For 7 sheets that contain selenium, the layer spacing and density of states at the Fermi level have been calculated with PBE+D3(BJ), using VASP. The results are collected in the table below.

| crystal | form | layer spacing (Å) | DOS at the Fermi level (states/eV per atom) |
|---|---|---|---|
| Ta2PdSe6 | 2 layers | 6.0948 | 0.19 |
| TaMoSe4 | 2 layers | 6.3116 | 0.58 |
| TiSnSe2S2 | 3 layers | 5.9041 | 0.21 |
| GaSbTeSe2 | 2 layers | 9.4756 | 0.16 |
| PtSe2 | 3 layers | 4.9045 | 0.17 |
| TaSnSe4 | 2 layers | 5.9471 | 0.43 |
| ZrTiSe4 | 2 layers | 5.9900 | 0.16 |

Taking separately the 3 crystals that contain tantalum, one obtains a mean density of states at the Fermi level of 0.40 states/eV per atom. The other crystals give a mean of 0.17 states/eV per atom. The data do not show any evident connection between the density of states at the Fermi level and the layer spacing.